I calculated the density, formation energy and lattice parameter a of 9 crystals of space group P422 with PBE in CP2K. The results are in the table. For completeness: the mean atomic mass is derived from the formula alone.

| crystal | density (g/cm³) | formation energy (eV/atom) | a (Å) | mean atomic mass (u) |
|---|---|---|---|---|
| NiPtRh2Pb8 | 12.5 | -0.0006 | 6.93 | 176 |
| WSnTe8 | 6.1 | 0.0905 | 6.67 | 132 |
| ZrWTe8 | 6.9 | -0.2440 | 6.67 | 130 |
| TaWSe8 | 7.1 | -0.3399 | 6.03 | 100 |
| TaWS8 | 5.5 | -0.4026 | 5.56 | 62 |
| TaSnS8 | 4.1 | -0.2653 | 5.56 | 56 |
| TaVS8 | 4.5 | -0.4824 | 5.47 | 49 |
| ZrHfGe2O8 | 7.1 | -2.4868 | 5.16 | 45 |
| HfTi2GeO8 | 6.5 | -2.5571 | 5.00 | 40 |

The lattice parameter a is largest for NiPtRh2Pb8 (6.93 Å) and smallest for HfTi2GeO8 (5.00 Å). There is a tendency for the lattice parameter a to be larger in crystals whose mean atomic mass is higher. The mean lattice parameter a is 6.23 Å for the 4 crystals that contain tungsten and 5.62 Å for the remainder.